# Results: maximum atomic spin moment and gap between filled and empty levels for point defects in crystals that contain magnesium

Below are the maximum atomic spin moment and gap between filled and empty levels for 8 point defects in crystals that contain magnesium. All values are my own calculations, done with r2SCAN in VASP.

| crystal | crystal structure | defect | max. spin moment of an atom (μB) | gap between filled and empty levels (eV) |
|---|---|---|---|---|
| Mg2ZrO4 | I-42d | 3.12% N | 0.56 | 2.125 |
| MgO2 | Pa-3 | Br-doped, cell of 48 atoms | 0.53 | 1.998 |
| Mg2InAgS4 | I-42m | 5% Bi | 0.32 | 0.728 |
| Na2MgC2O6 | R-3 | Hg-doped, cell of 44 atoms | 0.42 | 0.616 |
| CsMgCl3 | P6_3/mmc | Cu interstitial, cell of 31 atoms | 0.28 | 0.489 |
| MgZn5O6 | Cm | Ag-doped, cell of 36 atoms | 0.28 | 0.000 |
| MgAlInO4 | Imma | Hg-doped, cell of 28 atoms | 0.17 | 0.000 |
| MgZn4O5 | Cm | Zn vacancy (site 3 of 4), cell of 29 atoms | 0.27 | 0.000 |

As a rule in this table, a larger gap between filled and empty levels goes together with a larger maximum atomic spin moment. Mg2InAgS4 with 5% Bi and Hg-doped Na2MgC2O6 go against this. Mg2InAgS4 with 5% Bi has the larger gap between filled and empty levels of the two, 0.728 eV compared with 0.616 eV, but its maximum atomic spin moment, 0.32 μB, is smaller than the 0.42 μB of Hg-doped Na2MgC2O6. I get the largest maximum atomic spin moment for Mg2ZrO4 with 3.12% N, at 0.56 μB, and the smallest maximum atomic spin moment for Hg-doped MgAlInO4, at 0.17 μB.